## Point defects in crystals that contain gallium: change in volume per atom and distance to the site's neighbours

This table lists 11 point defects in crystals that contain gallium with their change in volume per atom and distance to the site's neighbours. All values were calculated with PET-OMAD-S in UPET 0.3.1.

```
crystal     crystal structure                                                               defect  change in volume (%)  mean distance to neighbours (Å)
Al3Ga2As5                 R3m                                           Si-doped, cell of 30 atoms                  −0.5                            2.397
GaSb              zinc blende                                           Zn-doped, cell of 32 atoms                  −0.3                            2.602
GaInSe2                P4/mmm                                                               25% Si                  −0.1                            2.738
Sc3Ga2InN6                 Cm                                           Zn-doped, cell of 24 atoms                   0.4                            2.221
AlGa4P5                   R3m                                                             6.67% Si                   0.6                            2.368
GaAlAs2                    Cm  Bi-doped, −0.8% biaxial strain in the (100) plane, cell of 32 atoms                   1.0                            2.625
Ga2SbP                    R3m                                                             12.5% Cd                   1.5                            2.623
Cr3Ga                   Pm-3n                                                             12.5% Hg                   1.6                            2.614
Ta2GaC               P6_3/mmc                                           Pb-doped, cell of 32 atoms                   1.7                            3.004
Ga4In2AsP5                 Pm                                                               20% Ge                   2.1                            2.485
Ga3As2P                    Cm                                                             16.7% Cd                   3.2                            2.556
```

- Sorting the entries by change in volume per atom does not put them in any recognisable order of distance to the site's neighbours.
- Of all entries, Ga3As2P with 16.7% Cd has the largest change in volume per atom (3.2 %) and Si-doped Al3Ga2As5 the smallest (−0.5 %).
- The 4 crystals that contain phosphorus have a mean change in volume per atom of 1.9 %. For the others, the mean is 0.5 %.